Below you will find 9 point defects in crystals that contain sulfur, each with its gap between filled and empty levels and maximum atomic spin moment. These numbers were calculated, not measured: the method is LAK, and the program is VASP. A different method, PBEsol, was used earlier to relax the crystal structures.

```
crystal	crystal structure	defect	gap between filled and empty levels (eV)	max. spin moment of an atom (μB)
Au3PS3	R3c	P vacancy, cell of 27 atoms	0.234	0.38
Cr2CdS4	spinel	25% Co	1.233	3.00
Sb2S2IBr	–	25% Se, sheet	0.033	0.21
Zn5TeS4	I-4m2	25% I	0.000	0.26
Cd2SeS	P-4m2	25% Mn	1.395	4.36
Ge2SeS	–	25% Al, sheet	0.400	0.24
Sr2SnS4	Ama2	12.5% Cl	0.655	0.35
SiGeS4	I-4	As-doped, cell of 30 atoms	1.524	0.39
CrAgS2	R3m	S vacancy (6-fold site), −2% biaxial strain in the (0001) plane, cell of 27 atoms	0.921	3.07
```

The largest gap between filled and empty levels belongs to As-doped SiGeS4 (1.524 eV), and the smallest to Zn5TeS4 with 25% I (0.000 eV). As a general tendency, the maximum atomic spin moment is larger where the gap between filled and empty levels is larger. The trend is not followed by As-doped SiGeS4 and the S vacancy in CrAgS2. The gap between filled and empty levels of As-doped SiGeS4 is larger (1.524 eV, against 0.921 eV for the S vacancy in CrAgS2), while the maximum atomic spin moment of As-doped SiGeS4, at 0.39 μB, is smaller than the 3.07 μB of the S vacancy in CrAgS2.